**Calculated maximum gap near the Fermi level and maximum shift of a host atom for hydrogen interstitials in crystals that contain oxygen**

This entry holds the maximum gap near the Fermi level and maximum shift of a host atom of 9 hydrogen interstitials in crystals that contain oxygen, as calculated with r2SCAN in VASP 6.6.1.

| crystal | crystal structure | defect | max. gap near the Fermi level (eV) | max. shift of a host atom (Å) |
|---|---|---|---|---|
| Zr3HfO8 | Pmm2 | H interstitial, cell of 25 atoms | 4.3 | 0.506 |
| Ba2ZrSnO6 | P4/mmm | H interstitial, cell of 31 atoms | 3.7 | 0.165 |
| LiIO3 | P6_3 | H interstitial, cell of 31 atoms | 2.5 | 0.434 |
| Mg2As2O7 | C2/m | H interstitial, cell of 34 atoms | 2.3 | 0.343 |
| MgO | rock salt | H interstitial, cell of 33 atoms | 2.1 | 0.108 |
| ScAsO4 | I4_1/amd | H interstitial, cell of 37 atoms | 2.0 | 0.555 |
| Mg2Zn2CdO5 | R3m | H interstitial, cell of 31 atoms | 1.0 | 0.417 |
| Bi2SeO2 | I4/mmm | H interstitial, cell of 26 atoms | 1.0 | 0.444 |
| Ti2SnPb3O9 | P4mm | H interstitial, cell of 31 atoms | 0.3 | 0.122 |

In this table I see no clear relation between maximum gap near the Fermi level and maximum shift of a host atom. The largest maximum gap near the Fermi level in the table belongs to the H interstitial in Zr3HfO8 (4.3 eV), the smallest to the H interstitial in Ti2SnPb3O9 (0.3 eV).